**Indium-doped crystals: calculated substitution energy, distance to the site's neighbours and change in volume per atom**

The following table gives calculated substitution energy, distance to the site's neighbours and change in volume per atom for 8 indium-doped crystals. The calculations used MACE-MPA-0 and were carried out in MACE.

```
crystal   crystal structure                      defect  substitution energy (eV)  mean distance to neighbours (Å)  change in volume (%)
Y2Si2O7              P2_1/m  In-doped, cell of 44 atoms                       6.4                           2.0373                   2.8
MgTi2O5                Cmcm  In-doped, cell of 48 atoms                       3.3                           2.1681                   1.8
SiC             zinc blende  In-doped, cell of 32 atoms                       3.1                           2.1390                   3.0
MgGeP2                I-42d  In-doped, cell of 40 atoms                       1.2                           2.5916                   0.5
SiGe                 P6_3mc  In-doped, cell of 32 atoms                       0.8                           2.5543                   2.2
Cd6Se5S                  R3  In-doped, cell of 24 atoms                       0.6                           2.6592                   0.5
AlGa3Sb4                 Pm  In-doped, cell of 32 atoms                       0.2                           2.8265                   1.2
CdGeAs2               I-42d  In-doped, cell of 40 atoms                       0.1                           2.6897                   0.3
```

Sorting by distance to the site's neighbours and by substitution energy gives broadly opposite orders, since crystals with a larger distance to the site's neighbours tend to have a lower substitution energy. When In-doped MgTi2O5 and In-doped SiC are compared, the tendency is reversed: In-doped MgTi2O5 has the larger distance to the site's neighbours, 2.1681 Å against 2.1390 Å, yet its substitution energy is higher, 3.3 eV against 3.1 eV. Each defect is taken as neutral, and its energy is given for exchange of atoms with the pure elements.